Elastic constant C44, elastic constant C13 and minimum optical phonon frequency of crystals of space group P-62m

Calculations with MACE-MPA-0 in MACE give the elastic constant C44, elastic constant C13 and minimum optical phonon frequency shown here. The set holds 18 crystals of space group P-62m.

```
crystal      C44 (GPa)  C13 (GPa)  min. optical phonon at Γ (cm⁻¹)
Mg10CdPb          14.9       25.2                               46
ThInIr            52.4      107.5                               59
CaAlCd            36.2       32.4                               70
Zr6ZnSb2          68.0       74.1                               74
Sc6VTe2           43.6       48.0                               77
Ni6Sn2B           64.0      120.8                               86
VGaP              11.2       86.0                               88
Ni6Sn2P           34.4      121.3                               89
NbGaP             21.7       98.7                               91
Zr3Al3Cu2Pd       71.2       92.9                              102
ZrPdSi           118.9      124.8                              102
TiPdSi           105.3      134.5                              104
CoMoSi           173.3      238.4                              108
HfRuB            121.5      149.0                              112
TaW2N3           148.7      290.8                              116
NiRu2            116.4      173.2                              126
FeMoB            182.4      234.2                              135
TaMo2N3          147.3      258.0                              147
```

Compare the two ends. TaW2N3 shows the highest elastic constant C13, 290.8 GPa. Mg10CdPb shows the lowest elastic constant C13, 25.2 GPa. Look at minimum optical phonon frequency and elastic constant C13 side by side. A higher minimum optical phonon frequency usually comes with a higher elastic constant C13. One exception is Sc6VTe2 compared with ThInIr. The minimum optical phonon frequency of Sc6VTe2 is higher (77 cm⁻¹ against 59 cm⁻¹). Its elastic constant C13, 48.0 GPa, is still lower than the 107.5 GPa of ThInIr. A mean elastic constant C13 of 243.5 GPa holds for the 3 crystals that contain molybdenum. The remaining crystals average 111.9 GPa.